**Films with (100) faces: density of states near the Fermi level and work function**

This table holds 13 films with (100) faces. Each row gives the density of states near the Fermi level and work function, calculated with r2SCAN in the unnamed code. The geometries are those relaxed with PBEsol, not with the method used for the values.

```json
[
  {"crystal": "Hf2SiC(100)", "crystal structure": "Pmn2_1", "film": "4.8 Å", "DOS within 0.2 eV of the Fermi level (states/eV per atom)": 0.717, "work function (eV)": 3.6},
  {"crystal": "ZrTa4C5(100)", "crystal structure": "C2/m", "film": "13.7 Å", "DOS within 0.2 eV of the Fermi level (states/eV per atom)": 0.303, "work function (eV)": 4.5},
  {"crystal": "Pd4S(100)", "crystal structure": "P-42_1c", "film": "10.2 Å", "DOS within 0.2 eV of the Fermi level (states/eV per atom)": 0.762, "work function (eV)": 4.8},
  {"crystal": "PdPtGe2(100)", "crystal structure": "Pmn2_1", "film": "9.1 Å", "DOS within 0.2 eV of the Fermi level (states/eV per atom)": 0.448, "work function (eV)": 4.8},
  {"crystal": "GaPd2Sb(100)", "crystal structure": "Pmn2_1", "film": "5.6 Å", "DOS within 0.2 eV of the Fermi level (states/eV per atom)": 0.541, "work function (eV)": 4.6},
  {"crystal": "CaSb2(100)", "crystal structure": "Cmcm", "film": "9.1 Å", "DOS within 0.2 eV of the Fermi level (states/eV per atom)": 0.394, "work function (eV)": 3.7},
  {"crystal": "Rb2AgPdF6(100)", "crystal structure": "I4/mmm", "film": "6.1 Å", "DOS within 0.2 eV of the Fermi level (states/eV per atom)": 0.389, "work function (eV)": 5.5},
  {"crystal": "Th5Ni4Pd6Si10(100)", "crystal structure": "–", "film": "10 Å, Ni at the surface", "DOS within 0.2 eV of the Fermi level (states/eV per atom)": 0.654, "work function (eV)": 3.9},
  {"crystal": "ZrHf4C5(100)", "crystal structure": "C2/m", "film": "18.9 Å", "DOS within 0.2 eV of the Fermi level (states/eV per atom)": 0.296, "work function (eV)": 3.8},
  {"crystal": "TiO(100)", "crystal structure": "C2/m", "film": "5.3 Å", "DOS within 0.2 eV of the Fermi level (states/eV per atom)": 0.570, "work function (eV)": 2.7},
  {"crystal": "Zr2Ga(100)", "crystal structure": "I4/mcm", "film": "6.6 Å", "DOS within 0.2 eV of the Fermi level (states/eV per atom)": 1.157, "work function (eV)": 3.2},
  {"crystal": "NiBiP(100)", "crystal structure": "Pca2_1", "film": "9.0 Å", "DOS within 0.2 eV of the Fermi level (states/eV per atom)": 0.425, "work function (eV)": 4.2},
  {"crystal": "FeNi(100)", "crystal structure": "C2/m", "film": "16.2 Å", "DOS within 0.2 eV of the Fermi level (states/eV per atom)": 0.796, "work function (eV)": 4.9}
]
```

The work function of Rb2AgPdF6(100) is 5.5 eV. This is the largest value here. The smallest value belongs to TiO(100), at 2.7 eV. The density of states near the Fermi level neither rises nor falls in any clear way with the work function here. Group the crystals. Those that contain palladium (5 of them) average 4.7 eV in work function. The remaining ones average 3.8 eV.